Calculated elastic constant C44 and transverse speed of sound of crystals that contain platinum

This table holds calculated values of the elastic constant C44 and transverse speed of sound for 12 crystals that contain platinum. All calculations used PET-OMAD-S and were run in UPET 0.3.1.

```
crystal               C44 (GPa)  transverse speed of sound (km/s)
K2PtCl4 (P4/mmm)           8.09                               1.6
PtTe2 (CdI2 type)         20.36                               1.5
In2Pt (antifluorite)      28.08                               1.6
PtBi (NiAs type)          30.40                               1.4
PtBiSe (P2_13)            31.99                               1.7
AgPt (P-3m1)              36.50                               1.9
Pt5Mo (P-62m)             59.35                               2.0
Ti3Pt (Pm-3n)             75.87                               2.9
AlPt3 (I4/mcm)           105.97                               2.2
ScPt2 (cubic Laves)      111.76                               2.5
LiPt3 (Cu3Au type)       131.03                               2.4
Be5Pt (F-43m)            136.72                               4.3
```

- In most cases, the crystal with the higher elastic constant C44 also has the higher transverse speed of sound.
- An example that does not fit is PtBi, whose elastic constant C44 (30.40 GPa) is higher than that of K2PtCl4 (8.09 GPa), although its transverse speed of sound (1.4 km/s) is lower than that of K2PtCl4 (1.6 km/s).
- The tendency also fails for LiPt3 and Ti3Pt. Although the elastic constant C44 of LiPt3 (131.03 GPa) is higher than that of Ti3Pt (75.87 GPa), the transverse speed of sound of LiPt3 (2.4 km/s) is lower than that of Ti3Pt (2.9 km/s).